**Crystals that contain barium: minimum direct gaps**

Calculated with WC in GPAW, the minimum direct gaps of 10 crystals that contain barium are summarized in the following table. Each structure had been relaxed with r2SCAN before the present calculations. Mean atomic masses were taken from the formulas and are not results of the calculations.

| crystal | structure | minimum direct gap (eV) | mean atomic mass (u) |
|---|---|---|---|
| Ba3AsPO8 | R3m | 4.6 | 49.68 |
| BaSrZr2O6 | P4/mmm | 3.3 | 50.34 |
| BaH2 | Pnma | 3.2 | 46.45 |
| Ba2ScTaO6 | Fm-3m | 3.0 | 59.66 |
| Ba3HfTi2O9 | Amm2 | 2.9 | 55.35 |
| BaTi2PbO6 | Amm2 | 2.5 | 53.63 |
| Ba4Ti5PbO15 | P4/mmm | 2.0 | 49.43 |
| Ba2ZnN2 | I4/mmm | 0.5 | 73.61 |
| BaMg2Bi2 | P-3m1 | 0.5 | 120.78 |
| Ba2Na2CS | P-6m2 | 0.4 | 60.79 |

A larger minimum direct gap mostly goes together with a lower mean atomic mass. One departure from this trend involves Ba2ScTaO6 and Ba4Ti5PbO15: although the minimum direct gap of Ba2ScTaO6 is larger (3.0 eV versus 2.0 eV), its mean atomic mass, 59.66 u, is higher than that of Ba4Ti5PbO15, 49.43 u. A further exception is Ba3AsPO8 compared with BaH2: its minimum direct gap is larger (4.6 eV against 3.2 eV), yet its mean atomic mass is higher (49.68 u against 46.45 u).